**Substitution energy, distance to the site's neighbours and density of states near the Fermi level across carbon-doped crystals**

Here we turn to 9 carbon-doped crystals. Their substitution energy, distance to the site's neighbours and density of states near the Fermi level, as calculated with PBEsol in the unnamed code, are listed in the table that follows.

| crystal | crystal structure | defect | substitution energy (eV) | mean distance to neighbours (Å) | DOS within 0.4 eV of the Fermi level (states/eV per atom) |
|---|---|---|---|---|---|
| HfP | P6_3/mmc | C-doped, cell of 32 atoms | 1.03 | 2.341 | 0.3 |
| TiMoN | Imma | C-doped, cell of 30 atoms | 1.69 | 2.081 | 0.6 |
| RuO2 | P4_2/mnm | C-doped, cell of 24 atoms | 4.00 | 1.889 | 0.7 |
| ZrMoN2 | P-6m2 | C-doped, cell of 36 atoms | 0.91 | 2.259 | 0.5 |
| Zr3HfN4 | C2/m | C-doped, cell of 32 atoms | 1.70 | 2.264 | 0.3 |
| TiN | I4/mmm | C-doped, +0.75% biaxial strain in the (001) plane, cell of 32 atoms | 1.79 | 2.097 | 0.4 |
| Zr2HfTi2N5 | Cm | C-doped, cell of 30 atoms | 1.86 | 2.229 | 0.4 |
| Sc3GeN2 | P6_3/mmc | C-doped, cell of 36 atoms | 2.85 | 2.235 | 0.2 |
| Fe2B | I4/mcm | C-doped, cell of 24 atoms | 1.74 | 2.116 | 0.9 |

Of the crystals in the table, C-doped Fe2B has the highest density of states near the Fermi level, 0.9 states/eV per atom, and C-doped Sc3GeN2 the lowest, 0.2 states/eV per atom. We can see a general tendency here: where the density of states near the Fermi level is higher, the distance to the site's neighbours is mostly smaller. The tendency does not hold for C-doped Fe2B and C-doped TiMoN. With a higher density of states near the Fermi level (0.9 states/eV per atom against 0.6 states/eV per atom), C-doped Fe2B still has a larger distance to the site's neighbours (2.116 Å against 2.081 Å). Splitting the table into the 6 crystals that contain nitrogen and those that do not, we find mean values of the density of states near the Fermi level of 0.4 states/eV per atom and 0.6 states/eV per atom respectively.

All defects are taken to be neutral, and their energies are given for atoms exchanged with the pure elements.